## Table: defect formation energy and gap between filled and empty levels of oxygen vacancies

The following 8 oxygen vacancies were calculated with PBEsol in GPAW 26.7.0. The table gives their defect formation energy and gap between filled and empty levels.

```
crystal    crystal structure                                                                                         defect  defect formation energy (eV)  gap between filled and empty levels (eV)
Y2SiGeO7                  Cm                                                      O vacancy (site 4 of 5), cell of 32 atoms                          3.96                                      3.64
MgZnO2                  P3m1  O vacancy (next to 1 Mg and 3 Zn), −4.5% biaxial strain in the (0001) plane, cell of 35 atoms                          3.89                                      2.30
NbO2                  I4_1/a                                                      O vacancy (site 2 of 2), cell of 23 atoms                          2.03                                      0.00
SiGeO4                  P2_1                                                      O vacancy (site 2 of 4), cell of 23 atoms                          3.05                                      3.91
La2O3                  P-3m1            O vacancy (6-fold site), +1.5% biaxial strain in the (0001) plane, cell of 29 atoms                          0.49                                      0.27
NbInSi2O8              I-4m2                                                      O vacancy (3-fold site), cell of 35 atoms                          4.91                                      1.81
Mg4ZnO5                 C2/m                                                     O vacancy (next to 6 Mg), cell of 29 atoms                          6.74                                      2.10
ZrTi3O8                   Cm                                                      O vacancy (site 7 of 8), cell of 35 atoms                          5.31                                      0.00
```

Sorting by gap between filled and empty levels does not produce any recognizable order in the defect formation energy. The largest and smallest values of defect formation energy are found for the O vacancy in Mg4ZnO5 (6.74 eV) and the O vacancy in La2O3 (0.49 eV) respectively. Only neutral defects are considered, and atoms are exchanged with the pure elements in the energies given.